The values in this table are density, minimum direct gap, mean nearest-neighbour distance and formation energy for 7 crystals of space group Fd-3m, calculated in GPAW 26.7.0 at the WC level.

| crystal | density (g/cm³) | minimum direct gap (eV) | mean nearest-neighbour distance (Å) | formation energy (eV/atom) |
|---|---|---|---|---|
| CsAlSe2 | 3.4 | 0.5 | 2.8480 | -0.83 |
| CsAlS2 | 2.9 | 1.8 | 2.6952 | -1.09 |
| SnS2 | 4.4 | 1.2 | 2.5721 | -0.44 |
| CsAlO2 | 4.7 | 4.3 | 2.1662 | -2.56 |
| Zr3N4 | 5.9 | 0.7 | 2.1188 | -1.64 |
| Sn3N4 | 7.4 | 0.5 | 2.1186 | 0.08 |
| Hf3N4 | 10.7 | 1.0 | 2.1071 | -1.69 |

Crystals with a larger mean nearest-neighbour distance tend to have a lower density, though this is a tendency rather than a strict rule. The trend does not hold everywhere. CsAlSe2 has a larger mean nearest-neighbour distance than CsAlS2 (2.8480 Å vs. 2.6952 Å), and still its density (3.4 g/cm³) is higher than that of CsAlS2 (2.9 g/cm³). The mean nearest-neighbour distance is largest for CsAlSe2, with 2.8480 Å, and smallest for Hf3N4, with 2.1071 Å.